### Data for crystals that contain zinc: elastic constant C44, elastic constant C11 and effective electron mass

Below are 20 crystals that contain zinc with their elastic constant C44, elastic constant C11 and effective electron mass. All values are calculated, with PBE in VASP.

```
crystal            C44 (GPa)  C11 (GPa)  electron mass (mₑ)
RbScZnN2 (P-4m2)         1.6        121                0.28
ZnCdTe2 (P3m1)          13.8         59                0.06
Zn2CdTe3 (P3m1)         16.1         67                0.07
ZnCd2HgS4 (P3m1)        16.2         78                0.09
MgZnCdS3 (P3m1)         18.0         91                0.18
Mg3Zn2CdS6 (P3m1)       18.1         94                0.20
ZnHgS2 (P6_3mc)         20.0         83                0.06
Zn5Te3Se2 (R3m)         20.8         84                0.08
Zn4TeSe2S (P3m1)        21.5         90                0.09
ZnBeCdS3 (P3m1)         24.7        100                0.20
NaYZnN2 (I4mm)          25.3        155                0.68
Zn3SeS2 (P3m1)          26.6        113                0.14
Zn4TeSeS2 (P-4m2)       37.0        105                0.12
Zn3Ga2O6 (R3m)          45.4        217                0.17
Mg2Zn3CdO6 (P3m1)       55.2        251                0.21
Ta2Zn2O7 (Fd-3m)        64.3        262                0.28
ZnIn2O4 (spinel)        69.1        195                0.17
Zn2GeSnO6 (R3)          74.0        321                0.18
ZnSiO3 (R32)            77.7        334                0.30
MgZnAl4O8 (F-43m)      139.2        266                0.35
```

No crystal here has an elastic constant C44 above that of MgZnAl4O8 (139.2 GPa) or below that of RbScZnN2 (1.6 GPa). As a rule, the elastic constant C11 and the elastic constant C44 rise together in this table, though not in every case. One deviation concerns RbScZnN2 and Zn5Te3Se2: with 121 GPa against 84 GPa, RbScZnN2 has the higher elastic constant C11, yet its elastic constant C44, 1.6 GPa, is lower than the 20.8 GPa of Zn5Te3Se2.